A table of crystals that contain aluminium and their band gaps

We calculated the band gaps for 17 crystals that contain aluminium with G0W0@PBEsol in VASP 6.6.1, and the results are listed below. A different method, PBEsol, was used earlier to relax the crystal structures. One column is different from the rest: the mean atomic mass follows from the formula and is not a calculated result.

```
crystal            band gap (eV)  mean atomic mass (u)
AlBAs2 (P3m1)              0.758                  46.9
AlIn3N4 (P3m1)             0.769                  53.4
GaAlSb2 (P-4m2)            0.920                  85.1
AlInAs2 (R3m)              1.277                  72.9
AlGaIn2N4 (Pm)             1.419                  47.8
YAlN2 (R-3m)               1.549                  36.0
Al2AsP (P3m1)              1.871                  40.0
Al4As3P (Pmm2)             1.896                  45.5
Al3As2P (P3m1)             1.963                  43.6
AlGaCu2O4 (P-3m1)          2.549                  36.0
YAl2InN4 (C2/m)            2.932                  39.2
ScAl2BiO6 (P-3m1)          2.940                  40.4
GaAl3N4 (Pm-3m)            3.387                  25.8
VAlO4 (I4_1/a)             3.542                  23.7
ScAlO3 (P6_3/mmc)          5.037                  24.0
AlB2BiO6 (C2)              6.261                  35.4
LiZnAlF6 (P312)           10.012                  23.7
```

There is a tendency here: a higher mean atomic mass usually goes along with a smaller band gap. The trend is not followed by ScAl2BiO6 and YAlN2. The mean atomic mass of ScAl2BiO6 is higher (40.4 u, against 36.0 u for YAlN2), while the band gap of ScAl2BiO6, at 2.940 eV, is larger than the 1.549 eV of YAlN2.

A further exception shows up when we compare AlInAs2 with AlBAs2. Even though AlInAs2 has the higher mean atomic mass of the two (72.9 u versus 46.9 u), the band gap of AlInAs2 is larger, with 1.277 eV while AlBAs2 reaches 0.758 eV. A similar mean atomic mass does not mean a similar band gap: ScAlO3 and LiZnAlF6 have 24.0 u and 23.7 u, but 5.037 eV and 10.012 eV. The band gap runs from 0.758 eV for AlBAs2 up to 10.012 eV for LiZnAlF6.

Keep in mind that calculations like these don't tell us whether all of these crystals can actually be made. Some of them exist only on paper.